# Crystals that contain oxygen and their maximum atomic spin moments

The table holds calculated maximum atomic spin moments. It covers 6 crystals that contain oxygen. The calculations used AM05 in SIESTA. Structures: relaxed first with PBE, a separate method. The mean atomic mass is taken directly from the formula.

| crystal | mean atomic mass (u) | max. spin moment of an atom (μB) |
|---|---|---|
| LaCrO3 (Pnma) | 47.8 | 2.6 |
| CoSbO3 (P4mm) | 45.7 | 2.8 |
| FeNiO2 (P3m1) | 36.6 | 3.7 |
| V2O3 (R-3c) | 30.0 | 1.0 |
| V2O3 (Ia-3) | 30.0 | 2.0 |
| TiVO4 (Cmmm) | 27.1 | 0.9 |

The mean atomic mass and the maximum atomic spin moment tend to rise together. A higher mean atomic mass usually comes with a larger maximum atomic spin moment. An exception: LaCrO3 has a higher mean atomic mass than FeNiO2 (47.8 u against 36.6 u). Its maximum atomic spin moment is smaller all the same (2.6 μB against 3.7 μB). FeNiO2 has the largest maximum atomic spin moment in the table, 3.7 μB. TiVO4 has the smallest maximum atomic spin moment, 0.9 μB.